We calculate the net spin moment per atom, Fermi velocity and degree of spin polarisation near the Fermi level of 7 crystals of space group C2/m with r2SCAN, using the unnamed plane-wave code, and collect the results in the table below. A separate PBEsol relaxation fixed the crystal structures before this step. You do not need a calculation for the mean atomic mass, since the formula already gives it.

```
crystal  mean atomic mass (u)  net moment per atom (μB)  mean Fermi velocity (×10⁵ m/s)  degree of spin polarisation (%)
FeNi                     57.3                       1.7                            3.48                               65
FePd                     81.1                       1.7                            4.22                               59
CoRh                     80.9                       1.3                            3.63                               49
CoNi2Rh                  69.8                       1.1                            3.48                               65
CoPd2Rh                  93.7                       1.0                            3.58                               61
CoPt2Rh                 138.0                       0.9                            3.95                               33
CoRhIr2                 136.6                       0.6                            4.29                               15
```

- In general, a higher degree of spin polarisation near the Fermi level goes with a lower Fermi velocity in this table.
- The tendency breaks for FePd and CoRh. With 59 % against 49 %, the degree of spin polarisation near the Fermi level of FePd is higher, yet its Fermi velocity (4.22 ×10⁵ m/s) is higher than that of CoRh (3.63 ×10⁵ m/s).
- Take the series CoNi2Rh 65 %, CoPd2Rh 61 %, CoPt2Rh 33 %: one element moves down its group, and the degree of spin polarisation near the Fermi level goes down at every step.